I ran MACE-MPA-0 calculations in MACE 0.3.16 for 7 crystals of space group R-3m that contain oxygen, and the table gives the resulting longitudinal speed of sound and density.

| crystal | longitudinal speed of sound (km/s) | density (g/cm³) |
|---|---|---|
| Hf5CO4 | 5.204 | 13.616 |
| Hf8BN3O4 | 5.003 | 13.321 |
| Zr2Hf2NbO10 | 6.912 | 7.937 |
| AlIn3Cd2O8 | 5.585 | 6.368 |
| CsPd2O3 | 3.698 | 5.610 |
| CaNiO2 | 7.497 | 4.708 |
| K2SrC2O6 | 4.890 | 2.753 |

The longitudinal speed of sound ranged from 3.698 km/s for CsPd2O3 up to 7.497 km/s for CaNiO2. Plotting the longitudinal speed of sound against the density for these crystals gave no clear pattern.

These results said nothing about whether each crystal can actually be made. Some of them exist only on paper.